**A comparison of electron affinity and band gap across films that contain oxygen**

Using PBE+D3 in Quantum ESPRESSO, I worked out the electron affinity and band gap for 8 films that contain oxygen, and these calculated values make up the table below. Prior to the calculations reported here, each structure was relaxed with PBE.

| crystal | crystal structure | film | electron affinity (eV) | band gap (eV) |
|---|---|---|---|---|
| ZnO(10-10) | wurtzite | 11.4 Å | 4.9 | 0.9 |
| MgZnO2(10-10) | R-3m | 5.3 Å | 3.8 | 1.1 |
| MgZn2O3(010) | Imm2 | 19.6 Å | 4.6 | 1.5 |
| NaBiO2(001) | C2/c | 9.6 Å | 2.6 | 1.9 |
| SiGeO4(010) | Cmmm | 12.4 Å | 5.7 | 2.1 |
| GeO2(001) | P4_2/mnm | 5.8 Å | 5.8 | 2.3 |
| SiO2(0001) | P3_221 | 7.4 Å | 5.0 | 3.5 |
| Lu2O3(0001) | P-3m1 | 17.3 Å | 2.6 | 4.0 |

The band gap and the electron affinity do not appear to be related in any obvious way here. Of the crystals in the table, Lu2O3(0001) has the largest band gap (4.0 eV) and ZnO(10-10) has the smallest band gap (0.9 eV).